# Calculated maximum atomic spin moment and maximum gap near the Fermi level for point defects in crystals that contain oxygen

The table below gives the maximum atomic spin moment and maximum gap near the Fermi level of 12 point defects in crystals that contain oxygen, as calculated with HSE03 in the unnamed plane-wave code. All structures used here had first been relaxed with PBE.

| crystal | crystal structure | defect | max. spin moment of an atom (μB) | max. gap near the Fermi level (eV) |
|---|---|---|---|---|
| BiFeO3 | R3c | O vacancy, cell of 29 atoms | 3.927 | 1.235 |
| Li2TaNbO6 | R3 | Nb vacancy, cell of 39 atoms | 0.914 | 1.526 |
| Sc2ZnGeO6 | R3 | Sc vacancy (site 2 of 2), cell of 39 atoms | 0.714 | 2.289 |
| YGaIn2O6 | R3 | In vacancy (site 1 of 2), cell of 39 atoms | 0.628 | 1.546 |
| Zr4HfO10 | I4/m | Nb-doped, cell of 60 atoms | 0.581 | 2.334 |
| CuAsH2O4 | Pna2_1 | H vacancy (site 1 of 2), cell of 31 atoms | 0.471 | 1.244 |
| ZnAlInO4 | R3m | Zn vacancy, cell of 48 atoms | 0.445 | 2.535 |
| MgSeO4 | Cmcm | Nb-doped, cell of 36 atoms | 0.361 | 3.734 |
| Mg2SnO4 | Imma | In-doped, cell of 28 atoms | 0.307 | 3.218 |
| In2SiGeO7 | Cm | Hg-doped, cell of 44 atoms | 0.190 | 2.490 |
| LaYAl2O6 | Imm2 | Cd-doped, cell of 40 atoms | 0.178 | 4.816 |
| HfGeO4 | I4_1/a | Bi-doped, cell of 24 atoms | 0.170 | 2.702 |

The maximum gap near the Fermi level is largest for Cd-doped LaYAl2O6 (4.816 eV) and smallest for the O vacancy in BiFeO3 (1.235 eV). A tendency can be seen for the maximum atomic spin moment to be smaller where the maximum gap near the Fermi level is larger. This does not hold for the Sc vacancy in Sc2ZnGeO6 and the H vacancy in CuAsH2O4. The maximum gap near the Fermi level of the Sc vacancy in Sc2ZnGeO6 is larger (2.289 eV against 1.244 eV), but its maximum atomic spin moment is larger, at 0.714 μB against 0.471 μB. A clear difference in maximum atomic spin moment (3.927 μB against 0.471 μB) is found between the O vacancy in BiFeO3 and the H vacancy in CuAsH2O4, even though their maximum gaps near the Fermi level (1.235 eV and 1.244 eV) are close.